For each of 8 crystals of the CdI2 type, the table gives Young's modulus, elastic constant C13 and lattice parameter c. These are PBEsol results obtained with GPAW 26.7.0.

| crystal | Young's modulus (GPa) | C13 (GPa) | c (Å) |
|---|---|---|---|
| IrRu2 | 587.5 | 161 | 6.5642 |
| PtRu2 | 435.3 | 158 | 6.6406 |
| Ta2C | 380.3 | 150 | 4.9242 |
| RhRu2 | 502.3 | 147 | 6.5441 |
| SrSi2 | 87.8 | 34 | 5.0357 |
| SrPb2 | 38.2 | 25 | 5.0850 |
| BaPb2 | 42.7 | 24 | 5.2521 |
| NaGe2 | 43.8 | 16 | 5.0113 |

The highest elastic constant C13 belongs to IrRu2, at 161 GPa. The lowest belongs to NaGe2, at 16 GPa. Elastic constant C13 and Young's modulus tend to rise together: where elastic constant C13 is higher, Young's modulus is mostly higher. Compare SrPb2 and NaGe2: elastic constant C13 25 GPa against 16 GPa, Young's modulus 38.2 GPa against 43.8 GPa. Here the higher elastic constant C13 comes with a Young's modulus that is lower. Mean elastic constant C13: 155 GPa for the 3 crystals that contain ruthenium, 50 GPa for the rest.